**Data on crystals with the Heusler structure: longitudinal speed of sound, lattice parameter a, density and Poisson's ratio**

For each of 18 crystals with the Heusler structure, the table gives the longitudinal speed of sound, lattice parameter a, density and Poisson's ratio as calculated with SevenNet-l3i5 in SevenNet.

| crystal | longitudinal speed of sound (km/s) | a (Å) | density (g/cm³) | Poisson's ratio |
|---|---|---|---|---|
| Ru2SiAs | 5.0 | 6.00 | 9.386 | 0.4617 |
| Ru2SiGe | 5.5 | 5.97 | 9.443 | 0.4400 |
| Ta2IrW | 4.2 | 6.43 | 18.469 | 0.4262 |
| Hf2NiRu | 4.1 | 6.45 | 12.808 | 0.4233 |
| TaAgRu2 | 4.7 | 6.34 | 12.779 | 0.4224 |
| CoRu2Sn | 5.0 | 6.17 | 10.754 | 0.4219 |
| NbAgRu2 | 5.0 | 6.35 | 10.434 | 0.4208 |
| MgNi2Sn | 4.4 | 6.16 | 7.405 | 0.4105 |
| Ni2WSn | 4.6 | 6.10 | 12.289 | 0.4081 |
| Cr2CoPb | 4.0 | 6.25 | 10.069 | 0.3879 |
| AlRu2Mo | 6.0 | 6.12 | 9.417 | 0.3843 |
| TiAlRu2 | 5.5 | 6.10 | 8.120 | 0.3780 |
| ScTaFe2 | 5.0 | 6.15 | 9.622 | 0.3710 |
| YInCu2 | 4.0 | 6.65 | 7.478 | 0.3592 |
| LuYCu2 | 3.6 | 6.87 | 8.024 | 0.3457 |
| NaLi2Sb | 3.6 | 6.84 | 3.289 | 0.3444 |
| ErYCu2 | 3.7 | 6.91 | 7.709 | 0.3440 |
| Li2TiAl | 5.1 | 6.22 | 2.446 | 0.2549 |

The lattice parameters a and longitudinal speeds of sound broadly run in opposite directions: crystals with a larger lattice parameter a mostly show a lower longitudinal speed of sound. Compare Li2TiAl with Ni2WSn: the lattice parameter a is 6.22 Å for Li2TiAl and 6.10 Å for Ni2WSn, so larger for Li2TiAl, whereas the longitudinal speed of sound of Li2TiAl, 5.1 km/s, is higher than that of Ni2WSn, 4.6 km/s. Although their lattice parameters a are almost equal, at 6.25 Å and 6.22 Å, Cr2CoPb and Li2TiAl differ clearly in longitudinal speed of sound: 4.0 km/s against 5.1 km/s.